Indium-doped crystals that contain phosphorus compared by substitution energy and gap between filled and empty levels

Using VASP 6.6.1 at the PBEsol level, we computed the substitution energy and gap between filled and empty levels of 9 indium-doped crystals that contain phosphorus. The table collects these results.

| crystal | crystal structure | defect | substitution energy (eV) | gap between filled and empty levels (eV) |
|---|---|---|---|---|
| Al2AsP | R3m | In-doped, cell of 28 atoms | 0.6 | 1.33 |
| Cd2AsP3 | C2 | In-doped, cell of 24 atoms | 0.4 | 0.00 |
| Al2Ga3As2P3 | R3m | In-doped, cell of 30 atoms | 0.5 | 1.01 |
| Ga6As5P | P3m1 | In-doped, cell of 36 atoms | 0.2 | 0.55 |
| MgCdSn2P4 | I-4 | In-doped, cell of 32 atoms | 0.6 | 0.00 |
| NiSi3P4 | I-42m | In-doped, cell of 32 atoms | 0.8 | 0.00 |
| ZnCdGe2P4 | I-4 | In-doped, cell of 32 atoms | 0.6 | 0.00 |
| GaAlP2 | R3m | In-doped, cell of 28 atoms | 0.5 | 0.62 |
| AlGa2P3 | P3m1 | In-doped, cell of 48 atoms | 0.9 | 1.39 |

Knowing the substitution energy of a crystal here tells us little about its gap between filled and empty levels. The 4 crystals that contain aluminium have a mean gap between filled and empty levels of 1.09 eV, the others one of 0.11 eV.

The defects are neutral, and their energies are for atoms exchanged with the pure elements.